Tabulated maximum zone-centre phonon frequency without LO shift, density and heat capacity at 300 K of elemental crystals

The table below lists the maximum zone-centre phonon frequency without LO shift, density and heat capacity at 300 K of 13 elemental crystals, calculated with PET-OMAD-S in UPET 0.3.1.

```
crystal	structure	max. phonon at Γ, no LO shift (cm⁻¹)	density (g/cm³)	isobaric heat capacity at 300 K (J/(K·mol of atoms))
Ge	diamond	283.65	5.289	23.26
Si	I4_1/amd	341.09	3.100	22.63
Hf	hcp	115.67	13.649	24.69
Ir	R-3m	183.43	22.738	24.41
Ag	P6_3/mmc	176.05	10.777	25.23
Pd	P6_3/mmc	228.69	12.130	24.49
Rh	R-3m	221.03	12.678	23.81
Te	P3_121	129.45	6.658	24.51
P	R-3m	307.07	3.445	22.07
Pd	R-3m	197.34	12.121	24.47
Ge	P4_32_12	273.60	5.959	23.76
Au	P6_3/mmc	145.14	19.302	25.71
Ba	hcp	67.82	3.910	25.14
```

Of all entries, Au shows the highest heat capacity at 300 K and P the lowest, with values of 25.71 J/(K·mol of atoms) and 22.07 J/(K·mol of atoms). For most pairs of crystals, the one with the higher heat capacity at 300 K has the lower maximum zone-centre phonon frequency without LO shift. The comparison of Ag with Hf departs from the trend: the heat capacity at 300 K is 25.23 J/(K·mol of atoms) for Ag and 24.69 J/(K·mol of atoms) for Hf, but the maximum zone-centre phonon frequency without LO shift is 176.05 cm⁻¹ and 115.67 cm⁻¹, so Ag has the higher value.